**Band gap and density across crystals of space group I-4m2 that contain arsenic**

The table below lists the band gap and density of 11 crystals of space group I-4m2 that contain arsenic, calculated with LDA in GPAW 26.7.0.

```
crystal     band gap (eV)  density (g/cm³)
Al3AsP2              1.34              2.9
Al3As2P              1.31              3.4
Al2BAs2P             0.62              3.7
AlGa2AsP2            1.34              4.0
Al2InAs2P            1.22              4.2
Ga3As2P              0.85              5.0
In2BAsP2             0.00              5.2
AlIn2As3             0.32              5.2
Al2GaBiAs2           0.33              5.3
In3As2P              0.00              5.5
Ga3Sb2As             0.00              5.7
```

Of the crystals in the table, Ga3Sb2As has the highest density, at 5.7 g/cm³, and Al3AsP2 has the lowest, at 2.9 g/cm³. The density and the band gap largely move against each other, and a smaller band gap is found mostly among the crystals whose density is higher. Compare Al2InAs2P with Al2BAs2P. The former has the higher density, 4.2 g/cm³ against 3.7 g/cm³, but its band gap is larger, 1.22 eV against 0.62 eV. Going down the group, the density rises without interruption, as the series Al3As2P 3.4 g/cm³, Ga3As2P 5.0 g/cm³, In3As2P 5.5 g/cm³ shows. Separating out the 7 crystals that contain aluminium gives a mean density of 4.1 g/cm³ for that group and 5.3 g/cm³ for the remainder. As is usual for LDA, the calculated band gaps are expected to be smaller than measured ones. Volumes from LDA tend to be a little smaller than measured ones, which makes the densities slightly too high. Calculations of this kind do not show whether all of these crystals can actually be made, and some of them exist only on paper.